Below you'll find the density, band gap and volume per atom of 7 crystals of space group Imma that contain oxygen. Everything was calculated in GPAW 26.7.0 at the PBE level. Just to be clear, the mean atomic mass comes from the formula, not from the calculations.

```json
[
  {"crystal": "Ba2ZrHfSO5", "density (g/cm³)": 6.5, "band gap (eV)": 2.5, "mean atomic mass (u)": 65.64, "volume per atom (Å³)": 16.74},
  {"crystal": "PdGeO2", "density (g/cm³)": 6.3, "band gap (eV)": 0.0, "mean atomic mass (u)": 52.76, "volume per atom (Å³)": 13.81},
  {"crystal": "CaZrO3", "density (g/cm³)": 4.5, "band gap (eV)": 3.6, "mean atomic mass (u)": 35.86, "volume per atom (Å³)": 13.29},
  {"crystal": "Cd2SnO4", "density (g/cm³)": 6.7, "band gap (eV)": 0.3, "mean atomic mass (u)": 58.22, "volume per atom (Å³)": 14.47},
  {"crystal": "PdPbO2", "density (g/cm³)": 9.1, "band gap (eV)": 0.0, "mean atomic mass (u)": 86.40, "volume per atom (Å³)": 15.76},
  {"crystal": "CsTeSeO6", "density (g/cm³)": 5.4, "band gap (eV)": 0.0, "mean atomic mass (u)": 48.39, "volume per atom (Å³)": 14.82},
  {"crystal": "KTeSeO6", "density (g/cm³)": 4.4, "band gap (eV)": 0.0, "mean atomic mass (u)": 37.96, "volume per atom (Å³)": 14.39}
]
```

Roughly speaking, crystals with a higher density tend to have a higher mean atomic mass too. It doesn't hold for CaZrO3 compared with KTeSeO6. Its density is higher (4.5 g/cm³ against 4.4 g/cm³), yet its mean atomic mass, at 35.86 u, is lower than that of KTeSeO6, at 37.96 u. The range of density runs from 4.4 g/cm³ for KTeSeO6 up to 9.1 g/cm³ for PdPbO2.

Measured band gaps are usually larger than those calculated with PBE.